## Calculated elastic constant C33 and Debye temperature of crystals of two elements

The following table gives calculated values for 16 crystals of two elements. The elastic constant C33 and Debye temperature were computed with HSE06, and all runs were performed with the unnamed plane-wave code.

| crystal | structure | C33 (GPa) | elastic Debye temperature (K) |
|---|---|---|---|
| VN | WC type | 1054.62 | 1103.8 |
| TiO2 | rutile | 541.33 | 827.7 |
| WSi2 | I4/mmm | 594.68 | 640.9 |
| Al3Co2 | P-3m1 | 312.55 | 574.0 |
| WGe2 | I4/mmm | 434.31 | 496.6 |
| CoMo2 | I4/mcm | 462.90 | 486.6 |
| Al3Rh | P6_3/mmc | 327.19 | 482.6 |
| V2Co | I4/mcm | 417.93 | 389.6 |
| Ta2Ni | I4/mcm | 421.52 | 339.4 |
| In2Ni | P4/mmm | 160.07 | 273.6 |
| BaO | NiAs type | 174.39 | 265.4 |
| Pd3Se2 | R32 | 152.38 | 254.1 |
| CuAg | WC type | 161.11 | 252.5 |
| RhPb | NiAs type | 208.44 | 220.5 |
| Gd2C | R-3m | 66.11 | 219.1 |
| PdPb | NiAs type | 145.46 | 163.3 |

A higher elastic constant C33 is, for the most part, accompanied by a higher Debye temperature. The comparison of Ta2Ni with Al3Co2 runs against this tendency. Although the elastic constant C33 of Ta2Ni is higher, at 421.52 GPa compared with 312.55 GPa, its Debye temperature of 339.4 K is lower than the 574.0 K of Al3Co2. A similar departure is observed when RhPb is compared with In2Ni. The elastic constant C33 is higher for RhPb (208.44 GPa) than for In2Ni (160.07 GPa), whereas the Debye temperature of RhPb (220.5 K) is lower than that of In2Ni (273.6 K).